# A computational survey of band gaps in crystals of space group R3 that contain sulfur

This table collects PBEsol results for the band gaps of 9 crystals of space group R3 that contain sulfur. I performed the calculations with GPAW. The geometries come from an earlier relaxation with PBE, not from the method used for the properties. I list the mean atomic mass for reference. It follows from the chemical formula rather than from the calculations.

| crystal | band gap (eV) | mean atomic mass (u) |
|---|---|---|
| Li2NbSbS6 | 0.15 | 42.09 |
| Li2NbVS6 | 0.50 | 35.01 |
| Pd4Te7S | 0.00 | 112.58 |
| Li2NbPS6 | 0.87 | 33.01 |
| Pd4TeS7 | 0.00 | 64.81 |
| Li2NbBiS6 | 0.00 | 50.81 |
| Sc2GaInS6 | 0.85 | 46.68 |
| NbMn2AlS6 | 0.00 | 42.21 |
| NaLiNbVS6 | 0.67 | 36.61 |

As a rule, though not without exceptions, the crystals with a higher mean atomic mass are those whose band gap is smaller. An exception: Sc2GaInS6 has a higher mean atomic mass than Li2NbSbS6 (46.68 u against 42.09 u), yet its band gap of 0.85 eV is larger than the 0.15 eV of Li2NbSbS6.